Here are 7 crystals with the hcp structure. We calculated their Fermi velocity and density of states near the Fermi level with r2SCAN, using GPAW.

```
crystal  mean Fermi velocity (×10⁵ m/s)  DOS within 0.2 eV of the Fermi level (states/eV per atom)
Mo                                 5.39                                                      1.188
Sr                                 3.25                                                      1.332
Cs                                 6.00                                                      1.160
La                                 3.59                                                      1.888
Pd                                 2.53                                                      2.298
Na                                10.91                                                      0.456
Os                                 8.21                                                      0.553
```

Put the density of states near the Fermi level next to the Fermi velocity. Mostly, when one goes up, the other goes down. Here's an exception. The density of states near the Fermi level of La, 1.888 states/eV per atom, is higher than the 1.332 states/eV per atom of Sr. Even so, the Fermi velocity of La is higher: 3.59 ×10⁵ m/s, where Sr has 3.25 ×10⁵ m/s. The density of states near the Fermi level runs from 0.456 states/eV per atom for Na up to 2.298 states/eV per atom for Pd.